### Defect formation energy, maximum shift of a host atom and outward shift of the neighbours for a set of point defects in crystals that contain titanium

This table contains 11 point defects in crystals that contain titanium and their defect formation energy, maximum shift of a host atom and outward shift of the neighbours, each calculated with PET-OMat-S in UPET.

\begin{tabular}{lrrrrr}
\hline
crystal & crystal structure & defect & defect formation energy (eV) & max. shift of a host atom (Å) & mean outward shift of neighbours (Å) \\
\hline
BaTiO3 & P4mm & Ti vacancy, cell of 39 atoms & 13.61 & 0.308 & 0.208 \\
Hf3TiC4 & C2/m & Hf vacancy (site 1 of 2), cell of 31 atoms & 9.07 & 0.113 & 0.100 \\
Ti5AlSiC3 & R3m & Al-on-Si antisite, cell of 40 atoms & 0.46 & 0.065 & 0.052 \\
TiMo & Cmmm & Ti-on-Mo antisite, cell of 32 atoms & 0.03 & 0.093 & 0.013 \\
Ti3WC2 & Ima2 & Ti vacancy (site 2 of 2), cell of 23 atoms & 4.20 & 0.103 & 0.011 \\
TiPdGe & P-62m & Ti vacancy, cell of 26 atoms & 2.03 & 0.531 & 0.003 \\
TiAl3Ni2 & P-3m1 & Ni vacancy, cell of 23 atoms & 1.36 & 0.045 & -0.004 \\
TiNbAlC & P-3m1 & Al vacancy, cell of 31 atoms & 2.74 & 0.068 & -0.009 \\
Ti2AlNi2Sb & R3m & Ni-on-Ti antisite (site 2 of 2), cell of 24 atoms & 2.03 & 0.047 & -0.011 \\
Ti3CrN4 & P4/mmm & Cr-on-Ti antisite (site 2 of 2), cell of 32 atoms & 2.84 & 0.049 & -0.018 \\
HfTi2N3 & P-3m1 & Ti-on-Hf antisite, cell of 24 atoms & 0.03 & 0.047 & -0.023 \\
\hline
\end{tabular}

The maximum shift of a host atom and the outward shift of the neighbours generally rise together across the table. The tendency does not hold for the Ti vacancy in TiPdGe and the Al-on-Si antisite in Ti5AlSiC3. The maximum shift of a host atom of the Ti vacancy in TiPdGe is larger, 0.531 Å against 0.065 Å, but its outward shift of the neighbours, 0.003 Å, is smaller than that of the Al-on-Si antisite in Ti5AlSiC3, 0.052 Å.

One more deviation occurs between the Cr-on-Ti antisite in Ti3CrN4 and the Ni vacancy in TiAl3Ni2. Despite the larger maximum shift of a host atom of the Cr-on-Ti antisite in Ti3CrN4 (0.049 Å, compared with 0.045 Å for the Ni vacancy in TiAl3Ni2), its outward shift of the neighbours is smaller: −0.018 Å against −0.004 Å. The Ti vacancy in TiPdGe shows the largest maximum shift of a host atom, 0.531 Å, while the Ni vacancy in TiAl3Ni2 shows the smallest maximum shift of a host atom, 0.045 Å. Only neutral defects are treated, and atoms removed or added are taken from or given to the pure elements.